# Silicon vacancies in crystals that contain tin: outward shift of the neighbours, maximum shift of a host atom and defect formation energy

Here we look at 11 silicon vacancies in crystals that contain tin. For each one, the table gives the outward shift of the neighbours, maximum shift of a host atom and defect formation energy, calculated with PET-OMAD-S using UPET 0.3.1.

```
crystal    crystal structure                                                defect  mean outward shift of neighbours (Å)  max. shift of a host atom (Å)  defect formation energy (eV)
Si3GeSnC3               P3m1            Si vacancy (site 3 of 3), cell of 31 atoms                                  0.24                            0.3                          5.13
Si7Sn                  P-4m2            Si vacancy (site 3 of 4), cell of 31 atoms                                 −0.31                            0.3                          3.29
Si5GeSn2                 R3m           Si vacancy (next to 4 Sn), cell of 31 atoms                                 −0.36                            0.4                          0.92
SiGe2Sn                 Pmm2                          Si vacancy, cell of 31 atoms                                 −0.40                            0.5                          1.38
SiSn                     R3m  Si vacancy (next to 1 Si and 3 Sn), cell of 31 atoms                                 −0.41                            0.6                          1.67
Si5Ge6Sn                Pmm2            Si vacancy (site 1 of 3), cell of 23 atoms                                 −0.40                            1.1                          2.14
Si3Ge2Sn                Imm2            Si vacancy (site 3 of 3), cell of 29 atoms                                 −0.46                            1.7                          0.96
Si5Sn                 P2_1/m            Si vacancy (site 3 of 5), cell of 23 atoms                                 −0.55                            1.9                          2.05
Si4GeSn5                 R3m  Si vacancy (next to 3 Ge and 1 Sn), cell of 29 atoms                                 −0.46                            1.9                         −0.51
Si5Sn3                  P3m1            Si vacancy (site 4 of 5), cell of 31 atoms                                 −0.49                            1.9                         −0.31
Si5GeSn6                  Cm            Si vacancy (site 1 of 5), cell of 23 atoms                                 −0.46                            2.0                          0.95
```

Among these crystals, the outward shift of the neighbours is largest for the Si vacancy in Si3GeSnC3, where it reaches 0.24 Å. It is smallest for the Si vacancy in Si5Sn, at −0.55 Å. There is a tendency in the table: where the maximum shift of a host atom is larger, the outward shift of the neighbours is usually smaller. It is a tendency, not a strict law, so some crystals may not follow it. We can see an exception when we compare the Si vacancy in Si5GeSn6 with the Si vacancy in Si5Sn. The Si vacancy in Si5GeSn6 has the larger maximum shift of a host atom (2.0 Å against 1.9 Å), and yet its outward shift of the neighbours of −0.46 Å is larger than the −0.55 Å of the Si vacancy in Si5Sn.